The calculations cover 10 crystals of space group Cm that contain sulfur. They were run with PBEsol in VASP. The table collects the resulting density and band gap. Unlike the other columns, the mean atomic mass is not computed. It is taken from the formula.

```
crystal       mean atomic mass (u)  density (g/cm³)  band gap (eV)
Zn3HgTe2S2                    89.5            5.955            0.0
ZrSeS                         67.4            4.685            0.0
Cr2CuTe2S2                    69.6            5.870            0.0
Mg2ZnHgTe2S2                  79.2            4.889            0.2
Nb2B2S7O                      37.3            3.827            0.3
Bi2Sb2Te3S3                  114.0            6.576            0.5
Zr3Hf3SN6O2                   63.8            8.507            1.2
Zn4CdSeS4                     58.1            4.624            1.5
Mg8TeSeS6                     37.1            2.554            1.8
Li4Sn2SO5                     31.4            3.930            2.0
```

Crystals with a higher mean atomic mass mostly have a higher density as well. This is a tendency, not a strict rule. An exception appears with Mg2ZnHgTe2S2 and Zr3Hf3SN6O2. Of the two, Mg2ZnHgTe2S2 has the higher mean atomic mass: 79.2 u versus 63.8 u. Its density, however, is lower: 4.889 g/cm³ versus 8.507 g/cm³. Mg2ZnHgTe2S2 is less dense than Zr3Hf3SN6O2, even with heavier atoms. The explanation lies in how much room they take. In Mg2ZnHgTe2S2, each atom occupies 26.911 Å³. In Zr3Hf3SN6O2, each occupies 12.456 Å³. With density set by mass over volume per atom, this is the full reason. Consider the 3 crystals that contain selenium. Their density averages 3.954 g/cm³. For all other crystals, the average is 5.651 g/cm³. The range of the density runs from 2.554 g/cm³ for Mg8TeSeS6 to 8.507 g/cm³ for Zr3Hf3SN6O2.